In the table, 9 crystals that contain vanadium are given with their degree of spin polarisation near the Fermi level and density of states near the Fermi level, which were obtained from LDA calculations in VASP. Prior to these calculations, the structures were relaxed with PBEsol. Mean atomic masses are taken from the formulas and are not results of the calculations.

| crystal | degree of spin polarisation (%) | mean atomic mass (u) | DOS within 0.2 eV of the Fermi level (states/eV per atom) |
|---|---|---|---|
| V4Co4N (Imm2) | 2.9 | 50 | 1.256 |
| V3Se4 (C2/m) | 3.9 | 67 | 0.665 |
| CaVO3 (cubic perovskite) | 5.5 | 28 | 0.306 |
| SrVO3 (cubic perovskite) | 6.2 | 37 | 0.320 |
| BaVO3 (cubic perovskite) | 7.1 | 47 | 0.345 |
| V3Fe3Co2 (P-4m2) | 10.5 | 55 | 1.181 |
| VCrS4 (Cmmm) | 16.9 | 39 | 0.776 |
| V2MnFe (P4/mmm) | 33.1 | 53 | 1.051 |
| V2FeO6 (C2/m) | 100.0 | 28 | 0.534 |

Among the listed crystals, the density of states near the Fermi level is highest for V4Co4N, at 1.256 states/eV per atom, and lowest for CaVO3, at 0.306 states/eV per atom. In general, the mean atomic mass is higher where the density of states near the Fermi level is higher. V4Co4N and V3Se4 go against this. Although the density of states near the Fermi level of V4Co4N (1.256 states/eV per atom) is higher than that of V3Se4 (0.665 states/eV per atom), a lower mean atomic mass is obtained for V4Co4N: 50 u against 67 u.